Calculated gap between filled and empty levels and substitution energy for arsenic-doped crystals

Below are 9 arsenic-doped crystals with their gap between filled and empty levels and substitution energy, all computed at the PBEsol level using ABINIT.

```
crystal	crystal structure	defect	gap between filled and empty levels (eV)	substitution energy (eV)
SiC	R3m	As-doped, cell of 40 atoms	0.0	3.823
HfSO	P2_13	As-doped, cell of 24 atoms	0.0	3.320
Ga2TeSO	Imm2	As-doped, cell of 30 atoms	0.3	1.312
Ge2SnTe2Se	P3m1	As-doped, cell of 24 atoms	0.0	0.820
Al4GaP5	R3m	As-doped, cell of 30 atoms	1.4	0.303
AlGa3P4	P-42m	As-doped, +2.4% biaxial strain in the (001) plane, cell of 32 atoms	1.2	0.193
Si3Sn	P-4m2	As-doped, cell of 32 atoms	0.0	0.126
Ga2SbP	P-4m2	As-doped, cell of 32 atoms	0.1	0.029
Si8Ge3C5	P-4	As-doped, cell of 32 atoms	0.0	-0.213
```

Of all entries, As-doped SiC has the highest substitution energy, at 3.823 eV, and As-doped Si8Ge3C5 the lowest, at -0.213 eV. Within this set, gap between filled and empty levels and substitution energy appear unrelated. The 3 crystals that contain phosphorus have a mean substitution energy of 0.175 eV, the others 1.531 eV.

The defects are neutral, and their energies are for atoms exchanged with the pure elements.